**Band gap, effective hole mass and effective electron mass in crystals of space group R3m**

The band gap, effective hole mass and effective electron mass of 7 crystals of space group R3m follow. They were calculated with VASP 6.6.1, using r2SCAN+rVV10. The geometries come from an earlier relaxation with r2SCAN. The mean atomic mass is not a calculated result. It follows from the formula.

| crystal | band gap (eV) | hole mass (mₑ) | electron mass (mₑ) | mean atomic mass (u) |
|---|---|---|---|---|
| TiSnPb2O6 | 2.937 | 0.766 | 1.0 | 67.70 |
| AlB4N5 | 3.428 | 0.929 | 0.5 | 14.03 |
| Al7As6P | 1.697 | 0.292 | 0.3 | 47.81 |
| Al2Ga3N5 | 2.751 | 0.573 | 0.2 | 33.32 |
| MgZnSe2 | 2.192 | 0.372 | 0.2 | 61.91 |
| AlGa2In2P5 | 1.162 | 0.280 | 0.1 | 55.09 |
| Ga7As6P | 1.055 | 0.142 | 0.1 | 69.18 |

Of all entries, AlB4N5 has the largest effective hole mass: 0.929 mₑ. At the other end is Ga7As6P, with 0.142 mₑ. The effective hole mass and the band gap give the same sequence of crystals, without exception. Crystals that contain phosphorus: 3 entries, mean effective hole mass 0.238 mₑ. All others: mean effective hole mass 0.660 mₑ.